# Results for elemental crystals: Fermi velocity, basal-plane product of resistivity and mean free path and c-axis Drude plasma energy

The table below covers 10 elemental crystals. Its columns give the Fermi velocity, basal-plane product of resistivity and mean free path and c-axis Drude plasma energy. None of these values was measured. They come from PBEsol calculations in VASP.

```
crystal        mean Fermi velocity (×10⁵ m/s)  basal-plane product of resistivity and mean free path (×10⁻¹⁶ Ω m²)  c-axis Drude plasma energy (eV)
Y (R-3m)                                  2.7                                                               14.291                              3.4
Na (bcc)                                 10.7                                                               13.935                              6.0
Lu (R-3m)                                 2.8                                                               13.452                              3.7
Sc (R-3m)                                 2.1                                                               13.126                              3.8
Ag (P6_3/mmc)                            13.5                                                                8.409                              9.0
Sn (hcp)                                 12.5                                                                6.906                             10.5
Ru (R-3m)                                 5.5                                                                4.618                              5.4
Pt (I4/mmm)                               6.7                                                                4.062                             10.6
Pd (R-3m)                                 2.4                                                                3.903                              4.9
Pt (R-3m)                                 3.5                                                                3.780                              6.3
```

Crystals with a higher c-axis Drude plasma energy tend to have a higher Fermi velocity as well. Sc and Y break the pattern. Sc has the higher c-axis Drude plasma energy, at 3.8 eV against 3.4 eV. Its Fermi velocity, 2.1 ×10⁵ m/s, is lower than the 2.7 ×10⁵ m/s of Y. Compare Pt (I4/mmm) with Ag as well. For Pt (I4/mmm), the c-axis Drude plasma energy is higher: 10.6 eV against 9.0 eV. The Fermi velocity of Pt (I4/mmm) is lower all the same, with 6.7 ×10⁵ m/s against 13.5 ×10⁵ m/s. The highest c-axis Drude plasma energy belongs to Pt (I4/mmm) (10.6 eV). The lowest c-axis Drude plasma energy belongs to Y (3.4 eV). Here is a pair with almost the same c-axis Drude plasma energy: Sn at 10.5 eV, Pt (I4/mmm) at 10.6 eV. The Fermi velocity tells them apart. It is 12.5 ×10⁵ m/s for Sn and 6.7 ×10⁵ m/s for Pt (I4/mmm).